**Calculated formation energy, lattice parameter a and density of crystals of space group Fdd2 that contain sulfur**

The 6 crystals of space group Fdd2 that contain sulfur in the following table are characterised by their formation energy, lattice parameter a and density, each value being the result of a calculation with PBEsol in VASP.

```
crystal   formation energy (eV/atom)   a (Å)  density (g/cm³)
ZrP2S6                         -0.69   7.853             2.32
Ta2Te2S9                       -0.37   8.801             4.90
Au2S3                           0.02  11.443             8.08
NaBiS2                         -0.75   7.948             5.36
TiP2S6                         -0.61   7.811             2.17
HfP2S6                         -0.70   7.899             2.95
```

Of the crystals listed, Au2S3 has the largest lattice parameter a, 11.443 Å, and TiP2S6 the smallest, at 7.811 Å. A tendency can be seen between the two properties, in that a larger lattice parameter a usually comes with a higher density. A departure from this tendency is seen for Ta2Te2S9 and NaBiS2. Of the two, Ta2Te2S9 has the larger lattice parameter a, 8.801 Å compared with 7.948 Å, whereas its density, 4.90 g/cm³, is lower than the 5.36 g/cm³ of NaBiS2. Averaged over the 3 crystals that contain phosphorus, the lattice parameter a comes to 7.854 Å, compared with 9.397 Å for the remainder. ZrP2S6, with a lattice parameter a of 7.853 Å, and NaBiS2, with 7.948 Å, are hardly to be told apart by this measure, but their densities, 2.32 g/cm³ and 5.36 g/cm³, are clearly different. The lattice parameter a increases throughout the series TiP2S6 7.811 Å, ZrP2S6 7.853 Å, HfP2S6 7.899 Å, in which one element descends its group of the periodic table.